Band gaps for a set of crystals of space group R3

This table records the band gaps calculated for 7 crystals of space group R3. GPAW 26.7.0 was used with HSE06@PBE throughout. All crystals were taken in structures that had already been relaxed with r2SCAN. The mean atomic mass in the table was not a result of the calculations but followed from the formula.

| crystal | mean atomic mass (u) | band gap (eV) |
|---|---|---|
| Al3GaO6 | 24.67 | 6.79 |
| Mg2SiGeO6 | 24.53 | 6.69 |
| CsKGeH6O6 | 23.11 | 5.77 |
| CsKSnH6O6 | 26.18 | 5.44 |
| MgHfZnSnO6 | 48.29 | 4.99 |
| CsKPbH6O6 | 32.08 | 3.77 |
| Zr3Sn3N8 | 52.99 | 2.12 |

- The calculated band gap was largest for Al3GaO6 (6.79 eV) and smallest for Zr3Sn3N8 (2.12 eV).
- In most cases, a higher mean atomic mass went with a smaller band gap.
- The tendency did not hold for Al3GaO6 and CsKGeH6O6. Al3GaO6 had a mean atomic mass of 24.67 u and a band gap of 6.79 eV, while CsKGeH6O6 had 23.11 u and 5.77 eV, so the higher mean atomic mass came with the larger band gap.
- The band gap decreased at every step down the group in the series CsKGeH6O6 5.77 eV, CsKSnH6O6 5.44 eV, CsKPbH6O6 3.77 eV.
- Splitting the table into the 3 crystals that contain tin and the rest gave mean band gaps of 4.18 eV and 5.75 eV.